Below are 8 crystals of space group Pm with their effective electron mass and minimum direct gap, calculated with LDA using GPAW. The geometries used here had been relaxed with PBEsol first. Unlike the other columns, the mean atomic mass needs no calculation. The formula gives it.

```
crystal      electron mass (mₑ)  minimum direct gap (eV)  mean atomic mass (u)
AlGa2BN4                  0.325                      3.1                  29.2
Ga3AlN4                   0.220                      2.6                  36.5
Mg2ZnCdS4                 0.182                      1.9                  44.3
SiGeSn2O8                 0.239                      1.4                  38.8
Mg2ZnCdSe4                0.112                      1.2                  67.8
Mg2ZnCdTe4                0.101                      1.1                  92.1
Ta3VS10                   1.597                      0.8                  65.3
Mg2Zn2Te3Se               0.098                      0.6                  80.1
```

Where the mean atomic mass is higher, the effective electron mass is usually smaller. Ta3VS10 and Ga3AlN4 run the other way. The mean atomic mass of Ta3VS10, at 65.3 u, is higher than the 36.5 u of Ga3AlN4, yet the effective electron mass of Ta3VS10 is larger, at 1.597 mₑ against 0.220 mₑ. The effective electron mass is largest for Ta3VS10 (1.597 mₑ) and smallest for Mg2Zn2Te3Se (0.098 mₑ). Here is a series in which a single element moves down its group: Mg2ZnCdS4 0.182 mₑ, Mg2ZnCdSe4 0.112 mₑ, Mg2ZnCdTe4 0.101 mₑ. The effective electron mass goes down at every step.